## A survey of volume per atom and lattice parameter c in crystals of space group P-6 that contain copper

For 6 crystals of space group P-6 that contain copper we collect here the volume per atom and lattice parameter c, obtained from calculations with PBEsol in VASP. It should be kept in mind that the mean atomic mass follows from the formula alone and is not a computed result.

| crystal | volume per atom (Å³) | mean atomic mass (u) | c (Å) |
|---|---|---|---|
| Ca3Cu3SbAsP | 18.88 | 59.84 | 4.2355 |
| Y3CuTeSeS3 | 34.44 | 70.33 | 4.2901 |
| Ba2CuS3 | 33.88 | 72.40 | 4.6624 |
| Y6FeCu3 | 22.65 | 77.99 | 4.6985 |
| Ba2CuSe3 | 38.50 | 95.85 | 4.8825 |
| Ba2CuTe3 | 47.08 | 120.17 | 5.2226 |

The lattice parameter c is largest for Ba2CuTe3 (5.2226 Å) and smallest for Ca3Cu3SbAsP (4.2355 Å). If one orders the table by mean atomic mass, the lattice parameter c follows the same sequence throughout. A clear group trend appears in Ba2CuS3 4.6624 Å, Ba2CuSe3 4.8825 Å, Ba2CuTe3 5.2226 Å, where the lattice parameter c increases step by step as one element moves down its group. Averaged over the 3 crystals that contain barium, the lattice parameter c is 4.9225 Å, compared with 4.4080 Å for the remaining ones.